## Surface energy and mean nearest-neighbour distance across a set of films with (111) faces

Calculated values of surface energy and mean nearest-neighbour distance for 10 films with (111) faces are collected in the table. The calculations used PET-OMAD-S in UPET.

\begin{tabular}{lrrrr}
\hline
crystal & crystal structure & film & surface energy (J/m²) & mean nearest-neighbour distance (Å) \\
\hline
Al2Au(111) & antifluorite & 6.9 Å & 1.07 & 2.56 \\
PdTe2(111) & Pa-3 & 7.6 Å & 0.52 & 2.65 \\
NiAu3(111) & Cu3Au type & 6.9 Å & 1.18 & 2.72 \\
LiAu3(111) & Cu3Au type & 4.6 Å & 0.87 & 2.79 \\
Ag(111) & fcc & 21.1 Å & 0.99 & 2.86 \\
Cs2SnI6(111) & Fm-3m & 6.7 Å & 0.04 & 3.09 \\
Al(111) & fcc & 21.0 Å & 0.95 & 2.84 \\
W(111) & bcc & 6.4 Å & 3.83 & 2.60 \\
LaB6(111) & Pm-3m & 4.8 Å & 1.57 & 1.81 \\
TaRu3(111) & Cu3Au type & 4.5 Å & 2.45 & 2.56 \\
\hline
\end{tabular}

The mean nearest-neighbour distance and the surface energy tend to move in opposite directions: a crystal whose mean nearest-neighbour distance is larger usually has a lower surface energy. Ag(111) runs against this: its mean nearest-neighbour distance is larger than that of PdTe2(111) (2.86 Å against 2.65 Å), yet its surface energy, 0.99 J/m², is higher than the 0.52 J/m² of PdTe2(111).